Crystals of space group C2/m, calculated effective electron mass, effective hole mass and band gap

Calculated values (PBEsol, CP2K) of the effective electron mass, effective hole mass and band gap are listed for 9 crystals of space group C2/m. Structural relaxation was done separately, with r2SCAN. It remains open from these calculations whether all of these crystals can be made. Some of them are known only on paper.

| crystal | electron mass (mₑ) | hole mass (mₑ) | band gap (eV) |
|---|---|---|---|
| Na2Ag7P3 | 0.24 | 0.681 | 0.807 |
| ZrPtSn2S8 | 0.40 | 0.949 | 0.561 |
| Lu2ScAlO6 | 0.54 | 1.208 | 3.793 |
| Pb2TeO5 | 0.55 | 1.328 | 1.543 |
| HfCdO3 | 0.40 | 1.465 | 2.476 |
| Na2TaO3 | 2.04 | 1.552 | 0.669 |
| LaScO3 | 1.00 | 1.596 | 2.903 |
| HfMoN2O2 | 0.71 | 1.802 | 0.725 |
| ZrHf2GeO8 | 0.62 | 1.956 | 2.276 |

ZrHf2GeO8 has the largest effective hole mass in the table, 1.956 mₑ, and Na2Ag7P3 the smallest, 0.681 mₑ. The effective hole mass tends to be larger where the effective electron mass is larger. This does not hold for Na2TaO3 and ZrHf2GeO8. The effective electron mass of Na2TaO3, 2.04 mₑ, exceeds the 0.62 mₑ of ZrHf2GeO8, but the effective hole mass of Na2TaO3 is smaller: 1.552 mₑ against 1.956 mₑ.